### Calculated values: surface energy and mean nearest-neighbour distance of films with (001) faces

The table lists surface energy and mean nearest-neighbour distance for 13 films with (001) faces. All values were calculated with CHGNet 0.3.0 in the chgnet package.

```
crystal      crystal structure    film  surface energy (J/m²)  mean nearest-neighbour distance (Å)
FeB(001)                  Pnma   5.9 Å                   1.72                                1.916
CrB(001)                  Cmcm   4.3 Å                   2.45                                1.952
HfO2(001)               rutile   9.6 Å                   1.40                                1.982
TiB(001)                  Pnma   9.1 Å                   2.14                                2.025
HfSO(001)                P2_13  11.3 Å                   0.84                                2.187
FeSi(001)                P2_13   6.6 Å                   0.94                                2.283
FeSb2(001)                Pnnm   6.2 Å                   0.50                                2.478
RhGe(001)                 Pnma   9.7 Å                   0.79                                2.488
HfSi(001)                 Pnma  10.4 Å                   1.37                                2.554
Ga(001)                   Cmce   9.3 Å                   0.27                                2.593
Rh3Te4(001)               C2/m  11.8 Å                   0.49                                2.600
BaPtSi(001)              P2_13   6.6 Å                   0.48                                2.605
Ti(001)                    fcc  18.3 Å                   0.81                                2.847
```

Where the mean nearest-neighbour distance is larger, the surface energy is mostly lower. An exception is Ti(001). It has a larger mean nearest-neighbour distance than Ga(001) (2.847 Å and 2.593 Å), yet a higher surface energy (0.81 J/m² and 0.27 J/m²). HfSi(001) and HfSO(001) likewise do not follow the tendency. With 2.554 Å, the mean nearest-neighbour distance of HfSi(001) is larger than the 2.187 Å of HfSO(001). Its surface energy of 1.37 J/m² is nonetheless higher than 0.84 J/m².